The table lists Poisson's ratios for 7 crystals that contain silicon, calculated with SevenNet-0 in SevenNet. Mean atomic mass is listed for reference. It is determined by the formula and not by the calculations.

| crystal | Poisson's ratio | mean atomic mass (u) |
|---|---|---|
| Mg2SiGeO6 (Cc) | 0.2724 | 24.5 |
| Sc2TiSiO7 (Cm) | 0.3231 | 25.3 |
| MgSiP2 (I-42d) | 0.3386 | 28.6 |
| ZrTi2NiSi4 (Pm) | 0.3408 | 44.7 |
| TaVSi4 (C2/m) | 0.3432 | 57.4 |
| Si4Ge3Sn3 (Imm2) | 0.3535 | 68.6 |
| Fe2ReSi (Heusler) | 0.4436 | 81.5 |

The highest Poisson's ratio in the table belongs to Fe2ReSi (0.4436), the lowest to Mg2SiGeO6 (0.2724). Sorted by Poisson's ratio, the crystals appear in exactly the same order as sorted by mean atomic mass. The Poisson's ratio is almost equal for MgSiP2 (0.3386) and TaVSi4 (0.3432). The mean atomic mass, however, differs clearly: 28.6 u against 57.4 u.